# Defect formation energy and gap between filled and empty levels of point defects in crystals that contain oxygen

Calculations with PBE in GPAW 26.7.0 gave the defect formation energy and gap between filled and empty levels of 11 point defects in crystals that contain oxygen shown in the table.

| crystal | crystal structure | defect | defect formation energy (eV) | gap between filled and empty levels (eV) |
|---|---|---|---|---|
| Na5Ag3O4 | I4/mmm | Na-on-Ag antisite (site 1 of 2), cell of 24 atoms | -1.27 | 0.49 |
| TiSiO4 | F-43m | Ti vacancy, cell of 23 atoms | 16.58 | 0.40 |
| Cs2HgO2 | I4/mmm | Cs vacancy, −2% biaxial strain in the (001) plane, cell of 24 atoms | 2.85 | 0.00 |
| Ta2O5 | Pbam | O vacancy (site 2 of 3), cell of 27 atoms | 5.90 | 0.84 |
| Mg2Cd3O5 | C2/m | O vacancy (next to 2 Cd and 4 Mg), cell of 29 atoms | 3.93 | 1.14 |
| HfCdO3 | R32 | O vacancy (2-fold site), cell of 29 atoms | 5.16 | 1.01 |
| Zn2Al3InO8 | Cm | Al vacancy (site 1 of 3), cell of 27 atoms | 10.98 | 0.00 |
| Zr2HfTiO8 | I-42m | Hf interstitial, cell of 25 atoms | 2.93 | 0.18 |
| Ba3Hf2SnO9 | P-3m1 | Ba vacancy (site 2 of 2), cell of 29 atoms | 8.52 | 0.00 |
| MgZn4Cd3O8 | P3m1 | O vacancy (site 5 of 8), cell of 47 atoms | 3.27 | 0.39 |
| YTaSi2O8 | I-4m2 | O vacancy (site 1 of 2), cell of 35 atoms | 5.41 | 1.76 |

Of all entries, the Ti vacancy in TiSiO4 has the highest defect formation energy, at 16.58 eV, and the Na-on-Ag antisite in Na5Ag3O4 the lowest, at -1.27 eV. Across the listed crystals, defect formation energy and gap between filled and empty levels vary without a clear connection.

Defect energies are for neutral defects, with atoms exchanged with the pure elements.